# Exercise: lattice parameter a and density for crystals of space group P-62m that contain copper

We look at 10 crystals of space group P-62m that contain copper. The table gives their lattice parameter a and density. The values were calculated in SevenNet with SevenNet-l3i5. Unlike the other values, the mean atomic mass follows directly from the formula.

| crystal | a (Å) | density (g/cm³) | mean atomic mass (u) |
|---|---|---|---|
| FeCuP | 5.9118 | 7.00 | 50.1 |
| K5CuSe3 | 8.7021 | 2.57 | 55.1 |
| YAlCu | 7.0357 | 5.17 | 59.8 |
| ZrCuP | 6.4371 | 6.78 | 61.9 |
| Zr3Cu4Si2 | 6.3760 | 6.89 | 64.9 |
| CuRhP | 5.9904 | 8.62 | 65.8 |
| Zr3Cu3PdSi2 | 6.3607 | 7.23 | 69.7 |
| Zr3CuPd3Si2 | 6.5681 | 7.83 | 79.2 |
| Zr3Cu4Pb2 | 6.7350 | 9.31 | 104.7 |
| Zr3Cu3AuPb2 | 6.6654 | 10.33 | 119.5 |

K5CuSe3 has the largest lattice parameter a in the table, 8.7021 Å. The smallest lattice parameter a belongs to FeCuP, with 5.9118 Å. There is no clear connection between the lattice parameter a and the density in these data. The mean lattice parameter a is 6.1131 Å for the 3 crystals that contain phosphorus. For the others it is 6.9204 Å.

The calculations say nothing about whether each crystal can actually be made. Some of them exist only on paper.